## Outward shift of the neighbours and maximum shift of a host atom of point defects in crystals that contain silver

Listed below are the outward shift of the neighbours and maximum shift of a host atom of 15 point defects in crystals that contain silver. The values were calculated with UPET 0.3.1 at the PET-MAD-S 1.6 level.

```
crystal	crystal structure	defect	mean outward shift of neighbours (Å)	max. shift of a host atom (Å)
TlAgTe	Pnma	Te vacancy, cell of 23 atoms	-0.823	2.768
ZrAg	R-3m	Zr vacancy, cell of 31 atoms	-0.099	0.750
Li3Mg3Ag2	Amm2	Mg vacancy (site 2 of 2), cell of 31 atoms	-0.096	0.584
Ag3Au3Sn2	P-6m2	Ag-on-Sn antisite (site 2 of 2), cell of 24 atoms	-0.071	0.412
Ag3O4	P2_1/c	O vacancy (site 1 of 2), cell of 27 atoms	-0.183	0.290
RbAgF3	cubic perovskite	F vacancy, cell of 34 atoms	-0.183	0.284
Cu2AgSn	Cmcm	Sn vacancy, cell of 31 atoms	-0.085	0.267
Al3Cu3AgPt5	P2/m	Ag-on-Cu antisite (next to 2 Ag, 4 Al and 6 Pt), cell of 24 atoms	0.051	0.131
HfGa2Ag	P4/mmm	Hf-on-Ga antisite, cell of 32 atoms	0.027	0.117
CuAg11Sn4	Fmm2	Ag vacancy (site 4 of 5), cell of 31 atoms	-0.040	0.114
Ag2AuIr	Pmm2	Ir-on-Au antisite, cell of 32 atoms	-0.035	0.096
AlCuAg	P3m1	Al vacancy, cell of 26 atoms	-0.033	0.093
Mg2ZnAg	Heusler	Mg-on-Ag antisite, cell of 32 atoms	0.085	0.085
MgAgSb	I-4m2	Ag-on-Mg antisite, +1.2% biaxial strain in the (001) plane, cell of 24 atoms	0.003	0.031
Ta3Ag	Pm-3n	Ta-on-Ag antisite, cell of 32 atoms	-0.010	0.015
```

Crystals with a larger maximum shift of a host atom tend to show a smaller outward shift of the neighbours. One counterexample is found in the Ag-on-Cu antisite in Al3Cu3AgPt5, whose maximum shift of a host atom is larger than that of the Al vacancy in AlCuAg (0.131 Å against 0.093 Å) while its outward shift of the neighbours is larger (0.051 Å against −0.033 Å). Among the crystals listed, the Mg-on-Ag antisite in Mg2ZnAg exhibits the largest outward shift of the neighbours, at 0.085 Å, while the Te vacancy in TlAgTe exhibits the smallest, at −0.823 Å.